The table below lists the density of states near the Fermi level, maximum shift of a host atom and defect formation energy of 9 point defects in crystals that contain platinum, all calculated with PBE in Quantum ESPRESSO 7.5.

```
crystal	crystal structure	defect	DOS within 0.4 eV of the Fermi level (states/eV per atom)	max. shift of a host atom (Å)	defect formation energy (eV)
Al3CuPt	P3m1	Pt interstitial, cell of 31 atoms	0.2	2.85	-1.38
Li4Ga2PdPt	R3m	Ga vacancy (8-fold site), cell of 31 atoms	0.4	0.71	1.78
PtTe	R-3m	Pt vacancy, −1% biaxial strain in the (0001) plane, cell of 27 atoms	0.5	0.47	0.98
PtSn	NiAs type	Sn-on-Pt antisite, cell of 32 atoms	0.4	0.17	0.99
VPt3	Cu3Au type	H interstitial, cell of 33 atoms	1.0	0.08	0.68
PtW	P4/mmm	Pt vacancy, cell of 31 atoms	0.7	0.07	2.46
CuPt	R-3m	Pt-on-Cu antisite, cell of 32 atoms	0.6	0.05	0.04
Pt4Ru	I4/mmm	Pt-on-Ru antisite, cell of 25 atoms	1.4	0.05	0.15
NaLiPt4	F-43m	Pt-on-Li antisite, cell of 24 atoms	0.6	0.02	2.69
```

The maximum shift of a host atom tends to run against the density of states near the Fermi level, being smaller for most crystals whose density of states near the Fermi level is higher. A counterexample is the H interstitial in VPt3, whose density of states near the Fermi level (1.0 states/eV per atom) is higher than that of the Pt-on-Cu antisite in CuPt (0.6 states/eV per atom) but whose maximum shift of a host atom (0.08 Å) is larger than the value for the Pt-on-Cu antisite in CuPt (0.05 Å). At one end of the range sits the Pt interstitial in Al3CuPt, whose maximum shift of a host atom is 2.85 Å, and at the other end sits the Pt-on-Li antisite in NaLiPt4, with 0.02 Å. All defects are taken as neutral, with energies referred to atoms exchanged with the pure elements.